## Table of shear modulus, elastic constant C44 and density for crystals of space group R-3m

Listed here are the shear modulus, elastic constant C44 and density of 18 crystals of space group R-3m. All values were obtained from PBEsol calculations run in the unnamed plane-wave code.

| crystal | shear modulus (GPa) | C44 (GPa) | density (g/cm³) |
|---|---|---|---|
| Mg2Ni3B | 83 | 64 | 5.704 |
| Ta2Al3Ni | 127 | 126 | 9.586 |
| LiInTe2 | 21 | 21 | 5.961 |
| Y4InN5 | 107 | 96 | 6.439 |
| Sc2GeTe | 42 | 59 | 5.370 |
| LuCuO2 | 38 | 15 | 7.855 |
| InCuO2 | 37 | 18 | 6.404 |
| Sc2Ni3S2 | 51 | 67 | 5.392 |
| K4CdP2 | 9 | 6 | 2.238 |
| GaAgO2 | 50 | 17 | 7.306 |
| Ti2Co3Ir3 | 150 | 125 | 13.817 |
| ScTaC2 | 183 | 190 | 9.074 |
| TaNb3P4 | 87 | 147 | 7.660 |
| Sn2TeS3 | 20 | 21 | 5.005 |
| NbW4 | 136 | 146 | 17.207 |
| Cd2HgO3 | 12 | 1 | 8.775 |
| Ca2AuBrO2 | 23 | 17 | 5.560 |
| MgHgO2 | 29 | 5 | 8.026 |

The lowest shear modulus is obtained for K4CdP2 (9 GPa) and the highest shear modulus for ScTaC2 (183 GPa). A higher shear modulus mostly goes together with a higher elastic constant C44 in this table. An exception is found for LuCuO2 and Sn2TeS3: LuCuO2 has the higher shear modulus of the two (38 GPa against 20 GPa), yet its elastic constant C44 is lower (15 GPa against 21 GPa). A further exception is found for GaAgO2 and LiInTe2: GaAgO2 has the higher shear modulus of the two (50 GPa against 21 GPa), yet its elastic constant C44 is lower (17 GPa against 21 GPa). When only the 3 crystals that contain tantalum are considered, the mean shear modulus is 132 GPa. The rest average 54 GPa.